## Transverse speed of sound, density, longitudinal speed of sound and shear modulus of crystals of space group P-6m2 from calculation

Collected here are the transverse speed of sound, density, longitudinal speed of sound and shear modulus of 8 crystals of space group P-6m2. None of the values is taken from experiment, since each was obtained in a PET-OMat-S calculation with UPET 0.3.1.

| crystal | transverse speed of sound (km/s) | density (g/cm³) | longitudinal speed of sound (km/s) | shear modulus (GPa) |
|---|---|---|---|---|
| Hf2Nb3N5 | 4.193 | 10.3 | 7.1 | 180 |
| Cr5W2N7 | 4.067 | 9.7 | 7.1 | 161 |
| Zr3HfN4 | 3.999 | 8.8 | 6.9 | 140 |
| MnFe2Co | 3.730 | 9.1 | 6.3 | 127 |
| Ti6SeS5 | 4.491 | 4.8 | 7.4 | 97 |
| Ti4AlPbC2 | 3.817 | 6.3 | 6.3 | 91 |
| Mn3Pd | 2.992 | 9.2 | 3.9 | 82 |
| BaAl9FeNi | 3.907 | 3.8 | 6.4 | 57 |

On the whole, the shear modulus is higher where the density is higher, even if not every pair of crystals follows this pattern. An exception to the trend appears when Mn3Pd is compared with Zr3HfN4. The density of Mn3Pd, 9.2 g/cm³, is higher than that of Zr3HfN4, 8.8 g/cm³, and still its shear modulus is lower, 82 GPa against 140 GPa. If only the 3 crystals that contain nitrogen are considered, the average density is 9.6 g/cm³, whereas the other crystals give an average of 6.6 g/cm³.